Calculations with PBE in Quantum ESPRESSO 7.5 supply the density, volume per atom and density of states near the Fermi level of 9 crystals of space group Cmmm that contain nickel, and these values make up the table below. The column of mean atomic masses is derived from the formulas and not from the calculations.

```
crystal  density (g/cm³)  volume per atom (Å³)  DOS within 0.2 eV of the Fermi level (states/eV per atom)  mean atomic mass (u)
CoNi2Cu             8.95                 11.13                                                      1.272                 59.97
Ni3Cu               8.88                 11.20                                                      1.290                 59.91
FeNiF4              4.38                 12.04                                                      0.696                 31.75
CoNiCu2             8.92                 11.39                                                      1.228                 61.18
Al3Ni               4.07                 14.25                                                      0.411                 34.91
Ga3Ni5              8.70                 12.00                                                      0.499                 62.83
FeCoNi2             8.67                 11.12                                                      0.784                 58.04
NiAg7               9.97                 16.95                                                      0.380                101.72
NiCu7               8.93                 11.71                                                      0.381                 62.94
```

- In most cases, the crystals whose density of states near the Fermi level is higher are those whose volume per atom is smaller.
- The tendency does not hold in every case. Compare Ni3Cu and FeCoNi2: the former has the higher density of states near the Fermi level (1.290 states/eV per atom against 0.784 states/eV per atom), but its volume per atom is larger (11.20 Å³ against 11.12 Å³).
- A second exception is found in FeNiF4 and NiCu7: FeNiF4 has the higher density of states near the Fermi level (0.696 states/eV per atom against 0.381 states/eV per atom), yet its volume per atom of 12.04 Å³ is larger than that of NiCu7, which is 11.71 Å³.
- The 4 crystals that contain copper have a mean volume per atom of 11.36 Å³, the others one of 13.27 Å³.